The following table gives calculated values of electron affinity and minimum direct gap for 16 films with (001) faces that contain oxygen. The calculations were carried out in GPAW 26.7.0 at the PBE level.

```
crystal           crystal structure                    film  electron affinity (eV)  minimum direct gap (eV)
ZrGeO4(001)                  I4_1/a                   8.0 Å                     3.8                     3.65
SrMoO4(001)                  I4_1/a                  12.2 Å                     3.6                     3.56
MgO(001)                  rock salt                   4.2 Å                     2.0                     3.31
Zr2Hf3O10(001)                    –  8 Å, Zr at the surface                     2.1                     2.96
MgZnO2(001)                I4_1/amd                   8.6 Å                     3.3                     2.61
NbInO4(001)                    P2/c                  10.4 Å                     4.2                     2.55
ZrSO(001)                     P2_13                   8.6 Å                     3.0                     2.25
TaNO(001)                    P2_1/c                   5.1 Å                     4.6                     1.88
Ag2CO3(001)                  P2_1/m                   5.0 Å                     4.3                     1.83
Mg3Si3S2O7(001)                   –   7 Å, S at the surface                     4.3                     1.77
ZnSnO3(001)                    C2/m                  12.0 Å                     6.1                     1.60
Mg2ZnO3(001)                   Immm                  18.1 Å                     2.9                     1.49
Ag2SO4(001)                    Fddd                   9.2 Å                     4.9                     1.48
CaSnO3(001)                    Pnma                   8.4 Å                     4.7                     1.35
Zr3Ti3Se4O8(001)                  –  8 Å, Se at the surface                     5.1                     1.02
CdSnO3(001)                    C2/m                  21.6 Å                     6.3                     0.89
```

A general tendency emerges from the data, in that a smaller minimum direct gap is usually found in crystals with a larger electron affinity. An exception to the trend appears when NbInO4(001) is compared with Mg2ZnO3(001). The electron affinity of NbInO4(001), 4.2 eV, is larger than that of Mg2ZnO3(001), 2.9 eV, and still its minimum direct gap is larger, 2.55 eV against 1.49 eV. If only the 3 crystals that contain tin are considered, the average minimum direct gap is 1.28 eV, whereas the other crystals give an average of 2.34 eV.